# Films that contain tin: electron affinity, band gap and mean nearest-neighbour distance

The table lists electron affinity, band gap and mean nearest-neighbour distance for 9 films that contain tin. All values were calculated with r2SCAN+D3(BJ) in the unnamed code.

```
crystal,crystal structure,film,electron affinity (eV),band gap (eV),mean nearest-neighbour distance (Å)
Zn2GeSnAs4(100),I-4,8.6 Å,4.81,0.293,2.44
SiGeSnN4(010),P2_1/m,7.8 Å,5.38,0.480,1.77
BeSnP2(110),I-42d,7.6 Å,4.56,0.905,2.23
Ag2SnSeS2(100),Cmc2_1,18.3 Å,4.58,0.917,2.44
SnO2(110),rutile,10.2 Å,6.23,1.335,2.01
Mg2SnS3(10-10),P-3m1,6.6 Å,3.44,2.542,2.43
Sr2SnO4(110),Cmce,13.0 Å,2.53,2.934,2.14
Sr2HfSnO6(100),I4/m,11.3 Å,2.99,3.333,2.11
Li2SnF6(10-10),P-31m,8.7 Å,2.80,6.543,1.93
```

Li2SnF6(10-10) has the largest band gap, at 6.543 eV. Zn2GeSnAs4(100) has the smallest, at 0.293 eV. There is a tendency here. A larger electron affinity mostly means a smaller band gap. Compare SnO2(110) with Zn2GeSnAs4(100). SnO2(110) has the larger electron affinity: 6.23 eV against 4.81 eV. Its band gap is larger, though: 1.335 eV against 0.293 eV.